Calculated minimum direct gaps of crystals that contain zinc

Calculations with LDA in FLEUR supply the minimum direct gaps of the 10 crystals that contain zinc shown below. All structures used here were first relaxed with PBE. It should be understood that the mean atomic mass follows from the formula and is not a calculated result.

| crystal | mean atomic mass (u) | minimum direct gap (eV) |
|---|---|---|
| ZnCdTe2 (R3m) | 108.25 | 0.422 |
| Zn3CdTe4 (P3m1) | 102.37 | 0.524 |
| Zn2Cd2Te3Se (R3m) | 102.17 | 0.206 |
| ZnCd2TeSe2 (P3m1) | 95.96 | 0.230 |
| ZnCd2Se3 (P3m1) | 87.85 | 0.296 |
| Zn2As3I (C2/c) | 80.40 | 1.062 |
| Zn2In2O5 (P6_3/mmc) | 48.93 | 0.638 |
| ZnSnO3 (R32) | 46.42 | 1.041 |
| MgZnO2 (Pmn2_1) | 30.42 | 1.734 |
| Mg5ZnO6 (C2/m) | 23.57 | 3.712 |

As a rule, the mean atomic mass and the minimum direct gap move in opposite directions in this table, although individual crystals may depart from this. Compare ZnCdTe2 and Zn2Cd2Te3Se: the mean atomic mass is higher for ZnCdTe2 (108.25 u against 102.17 u), whereas the minimum direct gap of ZnCdTe2 is larger (0.422 eV against 0.206 eV). This does not follow the tendency.